## Computed Fermi velocity and density of states near the Fermi level for a set of crystals of space group R-3m

Below we give the Fermi velocity and density of states near the Fermi level for 9 crystals of space group R-3m, as calculated with WC in Elk 10.4.9. The geometries stem from an earlier relaxation at the PBEsol level. Unlike the other columns, the mean atomic mass is not a calculated result. It follows from the formula alone.

| crystal | mean Fermi velocity (×10⁵ m/s) | DOS within 0.2 eV of the Fermi level (states/eV per atom) | mean atomic mass (u) |
|---|---|---|---|
| PtTe | 8.222 | 0.46 | 161.3 |
| TaNbC2 | 7.651 | 0.34 | 74.5 |
| Hf2NO | 6.985 | 0.40 | 96.7 |
| TiTaC2 | 6.793 | 0.30 | 63.2 |
| TiMo | 4.181 | 1.24 | 71.9 |
| TiTaGe2 | 4.067 | 0.59 | 93.5 |
| TiTaSi2 | 4.049 | 0.60 | 71.2 |
| TiNbSi2 | 3.580 | 0.59 | 49.2 |
| TiCrC2 | 2.906 | 0.47 | 31.0 |

The table spans Fermi velocity values between 2.906 ×10⁵ m/s, for TiCrC2, and 8.222 ×10⁵ m/s, for PtTe. The Fermi velocity and the mean atomic mass follow a common trend: where the Fermi velocity is higher, the mean atomic mass is usually higher too. One exception is TiTaC2: its Fermi velocity is higher than that of TiTaGe2 (6.793 ×10⁵ m/s against 4.067 ×10⁵ m/s), yet its mean atomic mass is lower (63.2 u against 93.5 u). In the series TiTaC2 6.793 ×10⁵ m/s, TiTaSi2 4.049 ×10⁵ m/s, TiTaGe2 4.067 ×10⁵ m/s, one element moves down its group of the periodic table, and the Fermi velocity changes direction along the way. For the 6 entries that contain titanium, the average Fermi velocity comes to 4.263 ×10⁵ m/s, while the remaining entries average 7.619 ×10⁵ m/s.